**Crystals that contain gallium: band gaps**

For 13 crystals that contain gallium we computed the band gaps at the LDA level in SIESTA. The results are given in the following table. For the structures, we relied on a prior relaxation with r2SCAN. We list the mean atomic mass for reference. It is taken from the formula rather than computed.

| crystal | mean atomic mass (u) | band gap (eV) |
|---|---|---|
| Ga4SbAs2P (R3m) | 73 | 0.00 |
| AlGa3In2Sb6 (P3m1) | 100 | 0.00 |
| AlGa6InSb6As2 (Imm2) | 90 | 0.00 |
| Ga7BN8 (Pm) | 38 | 2.38 |
| Al2Ga2SnO8 (C2/m) | 34 | 2.82 |
| AlGaIn2S6 (R3) | 52 | 0.63 |
| AlGaIn2P4 (P-4m2) | 56 | 1.23 |
| Ga8As5P3 (P2) | 64 | 0.89 |
| Zn4AlGaO7 (P6_3/mmc) | 36 | 1.32 |
| GaSb (wurtzite) | 96 | 0.00 |
| Ga5InAs6 (P3m1) | 76 | 0.00 |
| Al2GaAs2P (I-4m2) | 51 | 1.35 |
| Ga2O3 (C2/m) | 37 | 2.10 |

As a rule of thumb for this table, the higher the mean atomic mass, the smaller the band gap, although the trend is not strict. The trend does not hold for Ga7BN8 and Zn4AlGaO7. The mean atomic mass is 38 u for Ga7BN8 and 36 u for Zn4AlGaO7, while the band gap is 2.38 eV for Ga7BN8, which is larger than the 1.32 eV of Zn4AlGaO7.

The band gaps from LDA are generally on the small side compared with measurements.